Germanium vacancies: defect formation energy, maximum shift of a host atom and outward shift of the neighbours

This table covers 11 germanium vacancies. Their defect formation energy, maximum shift of a host atom and outward shift of the neighbours were calculated in GPAW at the PBEsol level.

| crystal | crystal structure | defect | defect formation energy (eV) | max. shift of a host atom (Å) | mean outward shift of neighbours (Å) |
|---|---|---|---|---|---|
| SiGe | zinc blende | Ge vacancy, cell of 31 atoms | 3.6 | 0.28 | −0.3 |
| Si2Ge | Imm2 | Ge vacancy, cell of 29 atoms | 3.5 | 0.58 | −0.4 |
| In2GeTe4 | – | Ge vacancy, sheet, cell of 27 atoms | 1.0 | 0.33 | −0.1 |
| Si2Ge5C | P3m1 | Ge vacancy (site 3 of 5), cell of 31 atoms | 2.5 | 0.48 | 0.3 |
| TiPtGe | I-4m2 | Ge vacancy, +0.8% biaxial strain in the (001) plane, cell of 23 atoms | 4.1 | 0.04 | 0.0 |
| SiGe3 | P2_1/m | Ge vacancy (site 3 of 3), cell of 31 atoms | 2.2 | 0.45 | −0.4 |
| Si5Ge3 | Pmm2 | Ge vacancy (site 3 of 3), cell of 31 atoms | 3.3 | 0.41 | −0.3 |
| Ge2PbC3 | P3m1 | Ge vacancy (site 2 of 2), cell of 23 atoms | 3.9 | 0.30 | 0.1 |
| Ge3C | R3m | Ge vacancy (next to 1 C), cell of 27 atoms | −0.4 | 0.53 | 0.1 |
| Ba3Ge4 | Cmmm | Ge vacancy (site 1 of 4), cell of 27 atoms | 0.2 | 0.19 | −0.2 |
| GeO2 | P4_2/mnm | Ge vacancy, cell of 23 atoms | 11.7 | 0.09 | 0.1 |

Within this set, outward shift of the neighbours and maximum shift of a host atom appear unrelated. For the 3 crystals that contain carbon, the mean outward shift of the neighbours is 0.2 Å, compared with −0.2 Å for all other entries.